Table of band gap, mean nearest-neighbour distance and formation energy for crystals of space group Fmmm that contain oxygen

Listed here are the band gap, mean nearest-neighbour distance and formation energy of 11 crystals of space group Fmmm that contain oxygen. All values were obtained from PBE calculations run in VASP.

```
crystal        band gap (eV)  mean nearest-neighbour distance (Å)  formation energy (eV/atom)
Si6GeSnO16             3.254                               1.8056                       −2.27
HfSiGe2Sn4O16          1.076                               1.9540                       −1.91
Co2PbCO                0.000                               2.0270                        0.04
HfSiO4                 4.246                               1.7294                       −3.03
CaCo2CO                0.000                               1.9965                       −0.42
ZrSiO4                 4.140                               1.7359                       −2.98
BaCo2CO                0.000                               2.0627                       −0.48
SrCo2CO                0.000                               2.0283                       −0.46
TaAlN2O                0.000                               1.9756                       −0.89
Cs3K3Br2O2             0.481                               2.9834                       −1.32
LaTaN2O                0.683                               2.1558                       −1.95
```

Band gap and formation energy run roughly against each other: the crystals with a larger band gap mostly have a lower formation energy. A counterexample is given by HfSiGe2Sn4O16 and LaTaN2O. Although HfSiGe2Sn4O16 has the larger band gap (1.076 eV against 0.683 eV), a higher formation energy is obtained for it (−1.91 eV/atom against −1.95 eV/atom). Of the crystals listed, 4 contain silicon. Their mean band gap is 3.179 eV, against 0.166 eV for the remainder. Not all of these crystals are necessarily accessible in practice. Such calculations cannot show this, and some of the structures are hypothetical.